**Computed volume per atom, formation energy and density of crystals of space group Im-3m**

Listed below are 9 crystals of space group Im-3m together with their volume per atom, formation energy and density. The values come from MACE-MPA-0 calculations performed in MACE. The mean atomic mass column follows from the formula of each crystal and is included for reference.

```
crystal,volume per atom (Å³),formation energy (eV/atom),density (g/cm³),mean atomic mass (u)
NbW7,16.26,-0.03,17.609,172.5
Mn3AlPt4,14.93,-0.55,13.513,121.5
NbAg7,18.53,0.29,9.498,106.0
TaNb3Rh12,14.93,-0.54,11.778,105.9
Hf4Co7Ge6,14.15,-0.59,10.783,91.9
Ti3AlRh4,14.56,-0.84,8.298,72.8
Zr4Co7Ge6,14.60,-0.60,8.119,71.4
Ti4Co7Ge6,13.24,-0.51,7.669,61.2
Fe5Co3,11.70,-0.05,8.092,57.0
```

Of all entries, NbAg7 shows the largest volume per atom (18.53 Å³). At the other end stands Fe5Co3, with 11.70 Å³. Taken as a whole, the entries with a larger volume per atom also show a higher mean atomic mass in most cases. Zr4Co7Ge6 and Hf4Co7Ge6 run counter to this tendency. Zr4Co7Ge6 has the larger volume per atom of the two, 14.60 Å³ against 14.15 Å³, but a lower mean atomic mass, 71.4 u against 91.9 u. Splitting the table by whether the crystals contain niobium gives mean volumes per atom of 16.57 Å³ for those 3 and 13.86 Å³ for the rest.